## Results for crystals of four elements: mean nearest-neighbour distance and maximum zone-centre phonon frequency without LO shift

The table lists the mean nearest-neighbour distance and maximum zone-centre phonon frequency without LO shift of 13 crystals of four elements, calculated with PBEsol in the unnamed plane-wave code.

```
crystal     structure  mean nearest-neighbour distance (Å)  max. phonon at Γ, no LO shift (cm⁻¹)
LiTa2AgTe6       C2/m                               2.7775                                 445.5
In5SbAs2P2       Imm2                               2.6190                                 299.6
Al2CuAsTe2      I-4m2                               2.5062                                 361.6
Zn4Te2SeS        P3m1                               2.4572                                 302.7
AlInAsP          Pmm2                               2.4501                                 399.4
ZnCd3Se2S2       Cmm2                               2.4431                                 278.8
HfZnCu2S4       I-42m                               2.2996                                 367.9
Y2ScAlN4          R3m                               2.2677                                 637.5
LaLu2YO6       P4/mmm                               2.2530                                 793.0
ZrHf2NbN4        Cmmm                               2.2376                                 541.0
ZrHfSi2S8       I-4m2                               2.2064                                 576.3
HfTi2C2N        P-3m1                               2.1645                                 671.6
TiGeP2O            Cc                               1.9919                                 716.9
```

- As a tendency, the maximum zone-centre phonon frequency without LO shift is lower in those crystals whose mean nearest-neighbour distance is larger.
- Compare LiTa2AgTe6 and ZnCd3Se2S2: the first has the larger mean nearest-neighbour distance, 2.7775 Å against 2.4431 Å, but its maximum zone-centre phonon frequency without LO shift is higher, 445.5 cm⁻¹ against 278.8 cm⁻¹.
- The mean nearest-neighbour distance ranges from 1.9919 Å for TiGeP2O to 2.7775 Å for LiTa2AgTe6.